Ionisation energy, surface energy and band gap for a set of films with (11-20) faces that contain nitrogen

In CP2K, we ran PBEsol calculations on 7 films with (11-20) faces that contain nitrogen. The table holds the resulting ionisation energy, surface energy and band gap.

```json
[
  {"crystal": "Ca2BrN(11-20)", "crystal structure": "R-3m", "film": "5.5 Å", "ionisation energy (eV)": 2.917, "surface energy (J/m²)": 1.0, "band gap (eV)": 0.526},
  {"crystal": "AlWN2(11-20)", "crystal structure": "P3m1", "film": "5.9 Å", "ionisation energy (eV)": 3.900, "surface energy (J/m²)": 1.5, "band gap (eV)": 0.333},
  {"crystal": "AlBPN(11-20)", "crystal structure": "R3m", "film": "9.5 Å", "ionisation energy (eV)": 5.186, "surface energy (J/m²)": 1.7, "band gap (eV)": 0.940},
  {"crystal": "CdGeN2(11-20)", "crystal structure": "P3m1", "film": "4.9 Å", "ionisation energy (eV)": 5.368, "surface energy (J/m²)": 1.0, "band gap (eV)": 0.257},
  {"crystal": "B2PN(11-20)", "crystal structure": "R3m", "film": "5.8 Å", "ionisation energy (eV)": 5.467, "surface energy (J/m²)": 0.3, "band gap (eV)": 1.085},
  {"crystal": "AlGa2N3(11-20)", "crystal structure": "P3m1", "film": "7.9 Å", "ionisation energy (eV)": 5.702, "surface energy (J/m²)": 2.1, "band gap (eV)": 1.723},
  {"crystal": "GaAlN2(11-20)", "crystal structure": "P3m1", "film": "9.4 Å", "ionisation energy (eV)": 5.929, "surface energy (J/m²)": 2.1, "band gap (eV)": 2.346}
]
```

On the whole, the band gap rises with the ionisation energy: where the ionisation energy is higher, the band gap is mostly larger too. Not every pair fits. Take CdGeN2(11-20) (ionisation energy 5.368 eV, band gap 0.257 eV) and Ca2BrN(11-20) (ionisation energy 2.917 eV, band gap 0.526 eV): CdGeN2(11-20) has the higher ionisation energy, yet its band gap is smaller. The 4 crystals that contain aluminium have a mean band gap of 1.336 eV, the others one of 0.623 eV. With 2.346 eV, the band gap of GaAlN2(11-20) is the largest in this table. The band gap of CdGeN2(11-20), 0.257 eV, is the smallest.